I used VASP with TPSS to calculate the net spin moment per atom and density of states near the Fermi level of 7 crystals of three elements, and the table lists the results. The crystal structures were relaxed beforehand with a different method, PBEsol.

| crystal | structure | net moment per atom (μB) | DOS within 0.2 eV of the Fermi level (states/eV per atom) |
|---|---|---|---|
| EuLuCl6 | P-6 | 0.75 | 0.828 |
| Fe2Co2Ni | R3m | 1.79 | 0.896 |
| FePb2N2 | I4/mmm | 0.64 | 0.501 |
| MnBeN2 | P6_3/mmc | 0.25 | 0.337 |
| Co3Cu3Pt2 | P-4m2 | 0.77 | 1.039 |
| BiFeO3 | cubic perovskite | 0.54 | 0.536 |
| Fe3RuPb4 | R3 | 0.92 | 0.554 |

Among these crystals, the net spin moment per atom reaches its maximum of 1.79 μB for Fe2Co2Ni and its minimum of 0.25 μB for MnBeN2. A larger net spin moment per atom usually goes together with a higher density of states near the Fermi level in this table. Fe2Co2Ni does not fit this tendency: its net spin moment per atom is larger than that of Co3Cu3Pt2 (1.79 μB against 0.77 μB), yet its density of states near the Fermi level is lower (0.896 states/eV per atom against 1.039 states/eV per atom).